### Exercise: work function and net spin moment per atom for a set of films that contain cobalt

The table below lists the work function and net spin moment per atom of 17 films that contain cobalt, all calculated with PBEsol in GPAW.

```
crystal	crystal structure	film	work function (eV)	net moment per atom (μB)
Co2PdIr(001)	–	9 Å, Ir at the surface	5.47	1.09
Co2PdPt(001)	–	9 Å, Pt at the surface	5.38	1.17
CoNi3(0001)	P6_3/mmc	4.0 Å	5.21	0.94
FeCoB2(100)	Pmn2_1	6.0 Å	5.15	0.29
CoPd(001)	C2/m	4.4 Å	5.04	1.19
AlFeCo2(110)	Heusler	6.0 Å	4.89	1.22
FeCoSi(110)	–	8 Å, Fe at the surface	4.80	1.02
Mn2CoNi(110)	P4/mmm	8.1 Å	4.78	2.02
MnCoSi(010)	Pnma	7.2 Å	4.78	1.24
HfCoIrSi2(110)	Cmme	4.8 Å	4.74	0.00
CoNi4(001)	C2/m	15.7 Å	4.72	0.87
Co2Cu(10-10)	P-3m1	8.5 Å	4.60	1.12
CoNiCu(100)	Imm2	4.9 Å	4.57	0.83
Al3CoNi(010)	Imm2	7.3 Å	4.53	0.10
Co3Cu2(001)	C2/m	7.9 Å	4.51	0.98
AlCo(11-20)	WC type	8.1 Å	4.19	0.31
Fe2Co5(110)	–	9 Å, Fe at the surface	4.12	1.99
```

Setting the work function against the net spin moment per atom, we find no consistent pattern in these crystals.